## Calculated minimum optical phonon frequency, volume per atom and birefringence of crystals that contain lithium

Collected here are the minimum optical phonon frequency, volume per atom and birefringence of 13 crystals that contain lithium, as obtained from PBE calculations in VASP 6.6.1.

| crystal | structure | min. optical phonon at Γ (cm⁻¹) | volume per atom (Å³) | birefringence, extraordinary less ordinary index |
|---|---|---|---|---|
| LiBr | wurtzite | 45.8 | 25.622 | 0.0121 |
| SrLi3GaTe4 | P-43m | 45.3 | 32.103 | 0.0000 |
| CaLiInF6 | P-31c | 78.5 | 13.887 | -0.0169 |
| NaLiSO4 | P6_3 | -88.1 | 13.434 | 0.0010 |
| CsLiSO4 | P6_3 | 51.1 | 16.972 | -0.0033 |
| Li3SbO4 | P-43m | -189.2 | 20.014 | 0.0000 |
| NaLi7O4 | P-43m | 127.6 | 9.115 | 0.0000 |
| Li8TiO6 | R-3 | 195.2 | 8.435 | 0.0298 |
| LiNbO3 | R3m | 153.4 | 12.684 | -0.1552 |
| SrLi3AlTe4 | P-43m | 46.1 | 31.877 | 0.0000 |
| LiAg3Cl4 | P-43m | 27.5 | 25.866 | 0.0000 |
| Li8ZrO6 | R-3 | 186.7 | 9.089 | 0.0289 |
| SrLi3ScTe4 | P-43m | 43.1 | 34.494 | 0.0000 |

Where the minimum optical phonon frequency is higher, the volume per atom is mostly smaller. SrLi3AlTe4 and NaLiSO4 run against this tendency: the minimum optical phonon frequency of SrLi3AlTe4 is higher (46.1 cm⁻¹ against -88.1 cm⁻¹), yet its volume per atom is larger (31.877 Å³ against 13.434 Å³). Among these crystals, the highest minimum optical phonon frequency belongs to Li8TiO6 (195.2 cm⁻¹) and the lowest minimum optical phonon frequency to Li3SbO4 (-189.2 cm⁻¹). Volumes from PBE tend to be slightly larger than measured ones, which makes the densities slightly too low. The phonon frequencies are tabulated with imaginary values given as negative numbers, so a negative entry signals that the structure is not stable in this form.